## Computed ionisation energy and band gap for a set of films with (11-20) faces

The ionisation energy and band gap in this table belong to 11 films with (11-20) faces and result from calculations with PBE in Quantum ESPRESSO 7.5.

```
crystal           crystal structure                     film  ionisation energy (eV)  band gap (eV)
NaBiTe2(11-20)                 R-3m                    6.8 Å                     4.5           0.42
YAlO3(11-20)                      –   11 Å, O at the surface                     6.5           4.00
AlGaAg2O4(11-20)              P-3m1                    6.0 Å                     5.7           1.27
CdSnSb2(11-20)                  R3m                    4.7 Å                     4.9           0.71
AlGaInN3(11-20)                P3m1                    6.6 Å                     5.4           1.09
Zn3Cd2S5(11-20)                 R3m                    7.9 Å                     6.1           2.04
LaLu2YO6(11-20)                   –    8 Å, Y at the surface                     4.4           2.64
BaCaF4(11-20)                  R-3m                    8.4 Å                     6.5           5.50
K2BrCl(11-20)                  R-3m                    4.6 Å                     5.9           4.21
B2PN(11-20)                     R3m                    5.8 Å                     5.4           1.18
Ge2PbTe3(11-20)                   –  13 Å, Pb at the surface                     4.2           0.50
```

The band gap ranges from 0.42 eV for NaBiTe2(11-20) up to 5.50 eV for BaCaF4(11-20). Sort the table by band gap, and the ionisation energy mostly increases along with it. LaLu2YO6(11-20) does not fit this tendency: its band gap is larger than that of AlGaInN3(11-20) (2.64 eV against 1.09 eV), yet its ionisation energy is lower, 4.4 eV against 5.4 eV.